For 10 crystals of space group R3m, the mean nearest-neighbour distance and density were determined by calculation. The method was SevenNet-l3i5 and the code was SevenNet. Values of the mean atomic mass are derived from the formula rather than from the calculations.

| crystal | mean atomic mass (u) | mean nearest-neighbour distance (Å) | density (g/cm³) |
|---|---|---|---|
| B5As4P | 38.5 | 2.0503 | 4.71 |
| Zn3BeSeS3 | 47.5 | 2.3047 | 4.01 |
| Mo4SeS7 | 57.3 | 2.4294 | 5.03 |
| Nb2Co7WMo3 | 82.3 | 2.4819 | 10.45 |
| Na2V2S3O3 | 29.2 | 2.1427 | 3.23 |
| Y3GaInN5 | 52.1 | 2.3589 | 6.45 |
| MgRhP2 | 47.3 | 2.3000 | 3.80 |
| TiTa3NbC5 | 74.4 | 2.2206 | 11.14 |
| In5Sb4As | 113.6 | 2.8159 | 5.36 |
| AlInCuO4 | 38.5 | 1.9571 | 5.53 |

On the whole, the data show a positive tendency, with a larger mean nearest-neighbour distance mostly found alongside a higher mean atomic mass. TiTa3NbC5 and Zn3BeSeS3 run counter to this tendency. The mean atomic mass of TiTa3NbC5 (74.4 u) exceeds that of Zn3BeSeS3 (47.5 u), whereas the mean nearest-neighbour distance of TiTa3NbC5 (2.2206 Å) is smaller than that of Zn3BeSeS3 (2.3047 Å). The largest mean nearest-neighbour distance in the table belongs to In5Sb4As (2.8159 Å), and the smallest to AlInCuO4 (1.9571 Å). It should be borne in mind that such calculations cannot show whether every crystal considered here can be made, and some are purely hypothetical.